### Table of mean nearest-neighbour distance and surface energy for films with (110) faces

This table covers 17 films with (110) faces. For each, it gives the mean nearest-neighbour distance and surface energy. We calculated them with PET-OMAD-S in UPET 0.3.1.

\begin{tabular}{lrrrr}
\hline
crystal & crystal structure & film & mean nearest-neighbour distance (Å) & surface energy (J/m²) \\
\hline
TiN(110) & rock salt & 7.5 Å & 2.01 & 3.043 \\
TaC(110) & zinc blende & 10.2 Å & 2.04 & 2.499 \\
TiSi(110) & Pnma & 6.3 Å & 2.43 & 2.037 \\
TiPtGe(110) & half-Heusler & 8.3 Å & 2.51 & 2.006 \\
TiSiGe(110) & F222 & 6.4 Å & 2.44 & 1.829 \\
VWSi2Ge2(110) & P4/mmm & 4.6 Å & 2.50 & 1.814 \\
Si4GeC(110) & P-1 & 13.8 Å & 2.01 & 1.807 \\
HfTiN2(110) & P4/mmm & 6.5 Å & 2.13 & 1.348 \\
Ti2TaBi(110) & P4/mmm & 4.9 Å & 2.68 & 1.235 \\
LiSc(110) & P4/mmm & 12.5 Å & 2.98 & 0.856 \\
Si2GeSn(110) & P4/mmm & 8.2 Å & 2.59 & 0.506 \\
HfSnS4(110) & Imma & 7.8 Å & 2.47 & 0.463 \\
Na3Sb(110) & Fm-3m & 8.0 Å & 3.10 & 0.416 \\
AgGaS2(110) & I-42d & 7.9 Å & 2.29 & 0.403 \\
GaBi(110) & zinc blende & 6.7 Å & 2.73 & 0.357 \\
GaCuTe2(110) & I-42d & 4.3 Å & 2.53 & 0.344 \\
CsKS(110) & half-Heusler & 10.9 Å & 3.18 & 0.188 \\
\hline
\end{tabular}

TiN(110) has the highest surface energy in the table, 3.043 J/m². CsKS(110) has the lowest, 0.188 J/m². In most cases, a higher surface energy comes with a smaller mean nearest-neighbour distance. An exception is TiPtGe(110). Its surface energy of 2.006 J/m² is higher than the 0.403 J/m² of AgGaS2(110). Its mean nearest-neighbour distance of 2.51 Å is larger than the 2.29 Å of AgGaS2(110). We can split the table in two. The 3 crystals that contain sulfur average 0.351 J/m² in surface energy. The others average 1.435 J/m².